We calculated the maximum atomic spin moment and maximum gap near the Fermi level of 8 point defects in crystals that contain oxygen with PBE+D4 in CP2K 2026.2. The results are collected in the table. The crystal structures were relaxed beforehand with PBE.

```
crystal  crystal structure                                                                       defect  max. spin moment of an atom (μB)  max. gap near the Fermi level (eV)
LaCuO2                R-3m  Cu interstitial, −1.5% biaxial strain in the (0001) plane, cell of 29 atoms                              0.26                                1.41
NaInO2                R-3m       Na vacancy, +2.4% biaxial strain in the (0001) plane, cell of 27 atoms                              0.14                                1.67
LaHO                P4/nmm                                                                      6.25% N                              0.73                                1.73
Mg2ZnO3              P-3m1                                                    N-doped, cell of 24 atoms                              0.64                                2.08
Mg2SiO4             spinel                                                   Ag-doped, cell of 56 atoms                              0.34                                3.22
RbLaO2                R-3m                                                 Rb vacancy, cell of 27 atoms                              0.11                                3.64
Al3GaO6                 R3                                                 Ga vacancy, cell of 39 atoms                              0.55                                4.14
SiO2                P3_121                                                   Al-doped, cell of 27 atoms                              0.23                                6.11
```

The largest maximum atomic spin moment belongs to LaHO with 6.25% N (0.73 μB). The smallest belongs to the Rb vacancy in RbLaO2 (0.11 μB). The maximum atomic spin moment does not follow the maximum gap near the Fermi level in any clear way here.